We begin with a table of 7 films with (001) faces and their surface energy, band gap and ionisation energy. The values come from calculations with optB88-vdW, carried out in CP2K 2026.2.

```
crystal,crystal structure,film,surface energy (J/m²),band gap (eV),ionisation energy (eV)
ZrTiO4(001),P2_12_12,11.4 Å,2.58,2.461,4.8
HfO2(001),P2_1/c,5.2 Å,1.73,4.196,7.4
ZnWO4(001),P2/c,4.9 Å,0.89,3.931,8.2
KVSe2(001),C2/c,7.8 Å,0.78,0.291,4.3
PbSe(001),rock salt,15.5 Å,0.36,0.804,4.7
CsI3(001),Pnma,10.1 Å,0.21,1.560,6.1
TlBr(001),rock salt,10.2 Å,0.21,2.553,5.7
```

If we compare the band gap with the ionisation energy, we see a general tendency for a larger band gap to come with a higher ionisation energy. The tendency is not without exceptions. Compare ZrTiO4(001) with CsI3(001): the band gap of ZrTiO4(001), 2.461 eV, is larger than the 1.560 eV of CsI3(001), and yet the ionisation energy of ZrTiO4(001), 4.8 eV, is lower than that of CsI3(001), 6.1 eV. On average, the ionisation energy is 6.8 eV for the 3 crystals that contain oxygen and 5.2 eV for the rest. Of all the crystals listed, ZnWO4(001) has the highest ionisation energy, at 8.2 eV. The lowest ionisation energy belongs to KVSe2(001), at 4.3 eV.